Data brief: minimum direct gap and effective electron mass of crystals of two elements

Below are 6 crystals of two elements with their minimum direct gap and effective electron mass. All values were calculated with LDA using GPAW 26.7.0. All structures were relaxed with HSE06+D3 before these calculations.

```
crystal,structure,minimum direct gap (eV),electron mass (mₑ)
HgI,I4/mmm,1.988,0.20
Al2Se5,C2/m,1.429,0.25
MoSe2,R3m,1.552,0.57
HfS3,P2_1/m,0.970,0.58
AsCl5,C2/m,0.717,0.63
AsSe2,C2,1.247,0.86
```

Where the minimum direct gap is larger, the effective electron mass is mostly smaller. For MoSe2 and Al2Se5 the order is different: MoSe2 has the larger minimum direct gap (1.552 eV versus 1.429 eV), while its effective electron mass (0.57 mₑ) is larger than that of Al2Se5 (0.25 mₑ). Values of effective electron mass range from 0.20 mₑ for HgI to 0.86 mₑ for AsSe2.